## Gap between filled and empty levels and defect formation energy of point defects in crystals that contain scandium

The table gives calculated gap between filled and empty levels and defect formation energy for 10 point defects in crystals that contain scandium. The calculations were done in VASP at the PBEsol level.

| crystal | crystal structure | defect | gap between filled and empty levels (eV) | defect formation energy (eV) |
|---|---|---|---|---|
| Sc2AlIn2N5 | R3m | H interstitial, cell of 41 atoms | 0.00 | 1.906 |
| ScGaO3 | P6_3/mmc | O interstitial, cell of 31 atoms | 2.38 | 0.281 |
| YSc2In2N5 | R3m | Y-on-Sc antisite (site 2 of 2), cell of 30 atoms | 0.68 | 0.526 |
| Sc3AlN4 | C2/m | Sc-on-Al antisite, cell of 32 atoms | 0.06 | -1.750 |
| YSc2InN4 | Pmm2 | Sc-on-Y antisite, +2% biaxial strain in the (001) plane, cell of 32 atoms | 0.65 | -0.224 |
| Sc5InN6 | C2/m | N vacancy (next to 6 Sc), cell of 35 atoms | 0.00 | 3.758 |
| ScInN2 | P4/nmm | Sc vacancy, cell of 31 atoms | 0.00 | 9.076 |
| Sc2AlInO6 | R3 | Sc interstitial, cell of 41 atoms | 0.00 | 1.835 |
| ScAlGa2N4 | P-42m | Al-on-Sc antisite, cell of 32 atoms | 2.54 | 0.000 |
| Sc2InN3 | P-3m1 | N vacancy (next to 6 Sc), cell of 23 atoms | 0.00 | 4.287 |

- In general, the gap between filled and empty levels goes down as the defect formation energy goes up, although not in every case.
- The O interstitial in ScGaO3 and the Sc-on-Al antisite in Sc3AlN4 depart from this pattern. The defect formation energy is higher for the O interstitial in ScGaO3 (0.281 eV) than for the Sc-on-Al antisite in Sc3AlN4 (-1.750 eV), yet the gap between filled and empty levels of the O interstitial in ScGaO3, at 2.38 eV, is larger than the 0.06 eV found for the Sc-on-Al antisite in Sc3AlN4.
- Of all the crystals in the table, the Sc vacancy in ScInN2 has the highest defect formation energy (9.076 eV) and the Sc-on-Al antisite in Sc3AlN4 the lowest (-1.750 eV).
- For the 7 crystals in the table that contain indium, the mean defect formation energy comes to 3.023 eV. For all the others it is -0.490 eV.

The defects are neutral, and their energies refer to atoms exchanged with the pure elements.